Table of density and mean nearest-neighbour distance for crystals of space group R-3m

Using SevenNet with SevenNet-l3i5, we computed the density and mean nearest-neighbour distance of 10 crystals of space group R-3m. The results are listed in the table.

| crystal | density (g/cm³) | mean nearest-neighbour distance (Å) |
|---|---|---|
| CuScO2 | 4.47 | 1.9141 |
| PtPbF6 | 7.48 | 2.0723 |
| LuOF | 9.20 | 2.2302 |
| NaInO2 | 5.44 | 2.2955 |
| Fe4Co | 7.95 | 2.4708 |
| LuSF | 6.81 | 2.4869 |
| GeSb2S4 | 4.45 | 2.5380 |
| LuSeF | 7.47 | 2.5542 |
| SrHfP2 | 5.94 | 2.7661 |
| La2CCl | 5.70 | 2.7748 |

The largest mean nearest-neighbour distance in the table was found for La2CCl, at 2.7748 Å, while the smallest mean nearest-neighbour distance was that of CuScO2, at 1.9141 Å. No clear relation between density and mean nearest-neighbour distance could be seen in this table. With a density of 4.47 g/cm³, CuScO2 was almost level with GeSb2S4, which had 4.45 g/cm³. The mean nearest-neighbour distance of the two, however, was 1.9141 Å and 2.5380 Å, a clear difference.